Calculated band gaps of crystals of space group Pmn2_1 that contain oxygen

We calculated the band gaps for 10 crystals of space group Pmn2_1 that contain oxygen with r2SCAN in the unnamed code. The results are given in the table. We took the crystal structures as previously relaxed with PBE. The mean atomic mass in the table was not a result of the calculations but followed directly from the formula.

| crystal | mean atomic mass (u) | band gap (eV) |
|---|---|---|
| GaCoAgO3 | 47.4 | 0.000 |
| MgCoO2 | 28.8 | 0.935 |
| MgCuO2 | 30.0 | 0.000 |
| HfTiO4 | 48.4 | 2.500 |
| HfNbO4 | 55.9 | 0.000 |
| ZrHfO4 | 55.6 | 4.245 |
| MgZnO2 | 30.4 | 2.293 |
| TiWO4 | 49.3 | 0.000 |
| TiWO5 | 44.5 | 1.503 |
| HfWO4 | 71.1 | 0.000 |

Sorting the crystals by band gap left their mean atomic mass values in no recognisable order.